## Computed volume per atom, density, isotopically pure lattice thermal conductivity at 300 K and minimum direct gap for crystals of space group Pmn2_1

Using the unnamed code with PBEsol, we computed the volume per atom, density, isotopically pure lattice thermal conductivity at 300 K and minimum direct gap of 7 crystals of space group Pmn2_1, and the table reports the results.

```
crystal  volume per atom (Å³)  density (g/cm³)  lattice thermal conductivity at 300 K, single isotopes (W/(m K))  minimum direct gap (eV)
InAlN2                   12.7              5.5                                                             63.97                    1.058
InAlSb2                  31.7              5.0                                                              9.34                    0.450
ZnBeSe2                  19.4              5.0                                                             19.45                    2.317
GaAlSb2                  28.8              4.9                                                             26.52                    0.435
GaAlN2                   10.9              4.7                                                            136.21                    2.872
AlInP2                   22.7              3.7                                                             26.96                    1.456
GaAlP2                   20.3              3.2                                                             42.04                    1.431
```

Of all entries, InAlSb2 shows the largest volume per atom and GaAlN2 the smallest, at 31.7 Å³ and 10.9 Å³ respectively. In general, the volume per atom is smaller where the isotopically pure lattice thermal conductivity at 300 K is higher, with some exceptions. An example that departs from the trend is AlInP2. Its isotopically pure lattice thermal conductivity at 300 K of 26.96 W/(m K) lies above the 19.45 W/(m K) of ZnBeSe2, yet its volume per atom is larger: 22.7 Å³ against 19.4 Å³.